## Table of mean nearest-neighbour distance and density for crystals of space group R3m

The table below lists the mean nearest-neighbour distance and density of 12 crystals of space group R3m, as calculated with MACE-MPA-0 in MACE 0.3.16. The column of mean atomic mass followed from the formula alone and was not part of the calculated results.

```
crystal	mean nearest-neighbour distance (Å)	mean atomic mass (u)	density (g/cm³)
Ta4C3	2.1917	108.5	14.689
CoNi4Pd8Pt3	2.6169	108.1	12.617
In5Sb2As2P	2.7007	99.8	5.263
Ta3Co7Mo3	2.4748	95.6	12.155
In7As3P4	2.6112	82.3	4.894
Al2Ga5SbAs6	2.4952	69.6	4.722
Sc2TeSeO	2.4836	62.5	5.220
Co2NiCu	2.4708	60.0	8.893
MgZnIN	2.4267	57.6	5.487
Ti2NbMoC4	2.1835	41.6	6.560
B4Sb2PN	1.9444	41.5	5.106
BaCO3	1.5958	39.5	4.066
```

A higher mean atomic mass was usually found in the crystals whose mean nearest-neighbour distance was larger. One exception was Al2Ga5SbAs6, whose mean nearest-neighbour distance of 2.4952 Å was larger than the 2.1917 Å of Ta4C3, while its mean atomic mass, 69.6 u, was lower than that of Ta4C3, 108.5 u. The crystals Ta3Co7Mo3 and Sc2TeSeO had nearly the same mean nearest-neighbour distance (2.4748 Å and 2.4836 Å) but clearly different values of mean atomic mass (95.6 u and 62.5 u).